We calculated the formation energy, density and mean nearest-neighbour distance of 13 crystals of space group I-42m that contain selenium with MACE-MPA-0, using MACE 0.3.16. The results are collected in the table.

| crystal | formation energy (eV/atom) | density (g/cm³) | mean nearest-neighbour distance (Å) |
|---|---|---|---|
| Au2HgSiSe4 | -0.1509 | 7.384 | 2.460 |
| GaHgSe2 | -0.2361 | 6.605 | 2.628 |
| CdCu2SnSe4 | -0.3817 | 5.515 | 2.497 |
| Pd4SeO3 | -0.4130 | 7.695 | 2.138 |
| HfSn3Se8 | -0.4151 | 6.170 | 2.677 |
| HfTa3Se8 | -0.4980 | 8.412 | 2.616 |
| GaInTl2Se4 | -0.5638 | 6.472 | 2.732 |
| ZrZnCu2Se4 | -0.6049 | 5.205 | 2.474 |
| HfZnCu2Se4 | -0.6136 | 6.023 | 2.469 |
| CaCu2SnSe4 | -0.6461 | 4.724 | 2.534 |
| Zn4TeSe2S | -0.6704 | 4.976 | 2.443 |
| Mg2ZnCdSe4 | -0.9602 | 4.175 | 2.551 |
| Mg4TeSe2S | -1.1954 | 3.107 | 2.559 |

On the whole, the formation energy tended to be higher where the density was higher. The trend did not hold for HfTa3Se8 and GaHgSe2: HfTa3Se8 had the higher density (8.412 g/cm³, against 6.605 g/cm³ for GaHgSe2), but its formation energy, -0.4980 eV/atom, was lower than that of GaHgSe2, -0.2361 eV/atom. At the top of the range for formation energy was Au2HgSiSe4 with -0.1509 eV/atom. At the bottom was Mg4TeSe2S with -1.1954 eV/atom.